**Crystals of space group C2/c: maximum atomic spin moment, density and lattice parameter c**

Here are maximum atomic spin moment, density and lattice parameter c of 7 crystals of space group C2/c. Every number comes from an r2SCAN calculation in the unnamed plane-wave code.

| crystal | max. spin moment of an atom (μB) | density (g/cm³) | c (Å) |
|---|---|---|---|
| FeSO4F | 3.997 | 3.417 | 7.3428 |
| FeTeO4F | 3.991 | 4.513 | 7.7184 |
| Mn5Ge2 | 3.782 | 6.742 | 6.9355 |
| KFeSe2 | 3.334 | 3.734 | 5.6649 |
| SrCoGe2O6 | 2.662 | 5.133 | 5.4924 |
| V2S5 | 1.818 | 3.384 | 5.9164 |
| Ga2Co3GeSn | 0.881 | 8.611 | 5.8086 |

Maximum atomic spin moment ranges from 0.881 μB for Ga2Co3GeSn to 3.997 μB for FeSO4F. Lattice parameter c tends to follow maximum atomic spin moment: the entries with a larger maximum atomic spin moment mostly show a larger lattice parameter c. Compare KFeSe2 with V2S5: maximum atomic spin moment 3.334 μB against 1.818 μB, so KFeSe2 has the larger maximum atomic spin moment. Its lattice parameter c, 5.6649 Å, is still smaller than the 5.9164 Å of V2S5. Splitting the table, the 3 crystals that contain iron average 3.774 μB in maximum atomic spin moment, against 2.286 μB for all others.